**Comparison of crystals that contain chlorine by elastic constant C11, shear modulus and formation energy**

The table lists elastic constant C11, shear modulus and formation energy for 11 crystals that contain chlorine, calculated with PET-OMAD-S+D3(BJ) in UPET 0.3.1.

```
crystal         structure  C11 (GPa)  shear modulus (GPa)  formation energy (eV/atom)
CuCl          zinc blende         75                 6.96                       −0.38
BaCl2            fluorite         53                 7.98                       −2.73
YScCl6                 R3         35                 8.06                       −2.33
Mg4AsBr3Cl2         P-62m         47                 9.99                       −1.40
Cs2Sn2Br3Cl3         P4mm         61                10.38                       −1.51
CsRbSn2Cl6         P4/mmm         64                10.58                       −1.54
Mg4AsCl5            P-62m         51                12.02                       −1.50
Zn2NCl                R3m        141                14.54                       −0.34
Zn2NCl               P3m1        138                15.16                       −0.34
Zn2PCl               P3m1        107                17.12                       −0.37
NaLiCl2            P4/mmm         60                21.19                       −1.92
```

Of the crystals listed, 3 contain zinc. Their mean formation energy is −0.35 eV/atom, that of the others −1.66 eV/atom. Across the table, elastic constants C11 and formation energies mostly rise together. Not every pair follows the rule. The elastic constant C11 of CsRbSn2Cl6 is higher than that of Mg4AsBr3Cl2, 64 GPa against 47 GPa, yet its formation energy, −1.54 eV/atom, is lower than that of Mg4AsBr3Cl2, −1.40 eV/atom. Some of these crystals exist only on paper. Whether each can be made lies outside what these calculations show.